Listed below are the band gap, volume per atom and lattice parameter c of 7 crystals of space group R-3m, as calculated in GPAW with revPBE+D3(BJ). The column for the mean atomic mass is derived from the formula of each crystal rather than from the calculations.

| crystal | band gap (eV) | mean atomic mass (u) | volume per atom (Å³) | c (Å) |
|---|---|---|---|---|
| KLuS2 | 2.307 | 69.5 | 24.0 | 21.781 |
| RbLuS2 | 2.302 | 81.1 | 25.5 | 22.827 |
| Cs2ClF | 5.229 | 80.1 | 35.8 | 23.261 |
| CsLuS2 | 2.098 | 93.0 | 27.2 | 23.967 |
| Cs2BrF | 4.597 | 91.2 | 38.1 | 24.074 |
| Cs2IF | 3.836 | 102.9 | 41.4 | 25.267 |
| K4CdP2 | 1.090 | 47.2 | 34.9 | 26.843 |

The lattice parameter c and the volume per atom tend to increase together: crystals with a larger lattice parameter c mostly show a larger volume per atom. Compared with Cs2BrF, K4CdP2 has the larger lattice parameter c (26.843 Å against 24.074 Å) and nevertheless the smaller volume per atom (34.9 Å³ against 38.1 Å³), contrary to the tendency.